**Gap between filled and empty levels and maximum shift of a host atom of point defects in crystals that contain zinc**

Each row holds one of 11 point defects in crystals that contain zinc, together with its gap between filled and empty levels and maximum shift of a host atom. The values come from PBEsol calculations run in VASP 6.6.1.

| crystal | crystal structure | defect | gap between filled and empty levels (eV) | max. shift of a host atom (Å) |
|---|---|---|---|---|
| Cu2ZnSnS4 | I-4 | Cu-on-Zn antisite, cell of 32 atoms | 0.000 | 0.058 |
| Zn2SeS | P-4m2 | Se-on-S antisite, cell of 32 atoms | 1.544 | 0.091 |
| Mg2Zn3SeS4 | R3m | S-on-Se antisite, cell of 40 atoms | 1.879 | 0.107 |
| Zn5Cd3Se4S4 | Cm | Zn-on-Cd antisite (site 1 of 3), cell of 32 atoms | 1.103 | 0.161 |
| MgZn4SeS4 | R3m | Zn vacancy (site 1 of 4), cell of 29 atoms | 0.000 | 0.193 |
| RbZn4As3 | P4/mmm | As-on-Zn antisite, cell of 32 atoms | 0.000 | 0.212 |
| Zn2GeSnO6 | R3 | Sn-on-Zn antisite (site 2 of 2), cell of 40 atoms | 0.414 | 0.252 |
| Zn3SeS2 | P3m1 | S vacancy (site 1 of 2), cell of 23 atoms | 1.233 | 0.616 |
| ZnCdSe2 | R3m | Se vacancy (next to 3 Cd and 1 Zn), +2% biaxial strain in the (0001) plane, cell of 27 atoms | 1.280 | 0.661 |
| MgZnHgTe3 | P3m1 | Cu interstitial, cell of 25 atoms | 0.000 | 0.925 |
| HgZnTe2 | P3m1 | Hg-on-Te antisite (next to 3 Hg and 1 Zn), cell of 36 atoms | 0.343 | 1.083 |

Between maximum shift of a host atom and gap between filled and empty levels there is no evident trend across the listed crystals. The largest maximum shift of a host atom in the table belongs to the Hg-on-Te antisite in HgZnTe2, at 1.083 Å, and the smallest to the Cu-on-Zn antisite in Cu2ZnSnS4, at 0.058 Å.